### Calculated lattice thermal conductivity at 300 K and band gap for crystals of space group Pmc2_1

I ran 6 crystals of space group Pmc2_1 through VASP at the r2SCAN level. The table gives their lattice thermal conductivity at 300 K and band gap.

| crystal | lattice thermal conductivity at 300 K (W/(m K)) | band gap (eV) |
|---|---|---|
| ZnGaNO | 38.4 | 1.640 |
| ZnInNO | 16.3 | 0.476 |
| ZnAlNO | 26.0 | 2.496 |
| Zn2SO | 17.4 | 1.524 |
| GaAlN2 | 138.4 | 3.558 |
| AlGaPN | 37.1 | 0.577 |

- Lattice thermal conductivity at 300 K and band gap tend to go together. Where the lattice thermal conductivity at 300 K is higher, the band gap is usually larger too.
- ZnAlNO and ZnGaNO are a counterexample. With 38.4 W/(m K) against 26.0 W/(m K), ZnGaNO has the higher lattice thermal conductivity at 300 K. But its band gap is smaller: 1.640 eV, against 2.496 eV for ZnAlNO.
- The 3 crystals that contain gallium have a mean lattice thermal conductivity at 300 K of 71.3 W/(m K). The others average 19.9 W/(m K).
- For lattice thermal conductivity at 300 K, GaAlN2 is at the top with 138.4 W/(m K). ZnInNO is at the bottom with 16.3 W/(m K).